# Calculated Fermi velocity and density of states near the Fermi level of elemental crystals

Calculated with LDA in SIESTA, the Fermi velocity and density of states near the Fermi level of 8 elemental crystals are collected in the table below. Relaxation of the crystal structures had been done beforehand with PBE.

<table>
<tr><th>crystal</th><th>structure</th><th>mean Fermi velocity (×10⁵ m/s)</th><th>DOS within 0.2 eV of the Fermi level (states/eV per atom)</th></tr>
<tr><td>Tl</td><td>hcp</td><td>10.612</td><td>0.5</td></tr>
<tr><td>Ru</td><td>hcp</td><td>6.743</td><td>0.8</td></tr>
<tr><td>Ti</td><td>P6/mmm</td><td>2.197</td><td>1.0</td></tr>
<tr><td>Fe</td><td>bcc</td><td>3.948</td><td>1.0</td></tr>
<tr><td>Mo</td><td>bcc</td><td>7.865</td><td>0.6</td></tr>
<tr><td>Co</td><td>P6_3/mmc</td><td>3.046</td><td>1.0</td></tr>
<tr><td>V</td><td>bcc</td><td>3.952</td><td>1.8</td></tr>
<tr><td>Co</td><td>hcp</td><td>3.286</td><td>0.9</td></tr>
</table>

The Fermi velocity ranges from 2.197 ×10⁵ m/s for Ti to 10.612 ×10⁵ m/s for Tl. Taken over the whole table, a lower density of states near the Fermi level is mostly found together with a higher Fermi velocity. With a Fermi velocity of 3.952 ×10⁵ m/s, V exceeds Ti (2.197 ×10⁵ m/s) in this respect, yet the density of states near the Fermi level of V, 1.8 states/eV per atom, is higher than that of Ti, 1.0 states/eV per atom. Although the Fermi velocity of Fe (3.948 ×10⁵ m/s) is close to that of V (3.952 ×10⁵ m/s), the densities of states near the Fermi level are clearly apart, 1.0 states/eV per atom and 1.8 states/eV per atom.